**Calculated Fermi velocity and density of states near the Fermi level across crystals that contain nickel**

For 7 crystals that contain nickel, the Fermi velocity and density of states near the Fermi level listed here were calculated with WC, using SIESTA 5.4.2. Prior to the calculations, r2SCAN was used to relax the crystal structures. As for the mean atomic mass, it follows from the formula and involves no calculation.

| crystal | mean atomic mass (u) | mean Fermi velocity (×10⁵ m/s) | DOS within 0.2 eV of the Fermi level (states/eV per atom) |
|---|---|---|---|
| MnFeNiPt (P4mm) | 91.1 | 2.22 | 1.3 |
| FeCoNiPt (P4mm) | 92.1 | 2.35 | 1.0 |
| FeNi2Pd (R3m) | 69.9 | 2.54 | 1.2 |
| LiNi2Si (Heusler) | 38.1 | 5.13 | 0.6 |
| Ni2CuSi (Heusler) | 52.3 | 5.99 | 0.5 |
| Ni2AuSi (Heusler) | 85.6 | 6.36 | 0.5 |
| AlGaNi2 (Heusler) | 53.5 | 7.18 | 0.4 |

With 7.18 ×10⁵ m/s, AlGaNi2 has the highest Fermi velocity in the table, and MnFeNiPt has the lowest, at 2.22 ×10⁵ m/s. A higher Fermi velocity is, for the most part, accompanied by a lower density of states near the Fermi level. Against this tendency, FeNi2Pd has a higher Fermi velocity than FeCoNiPt (2.54 ×10⁵ m/s against 2.35 ×10⁵ m/s) but a higher density of states near the Fermi level (1.2 states/eV per atom against 1.0 states/eV per atom).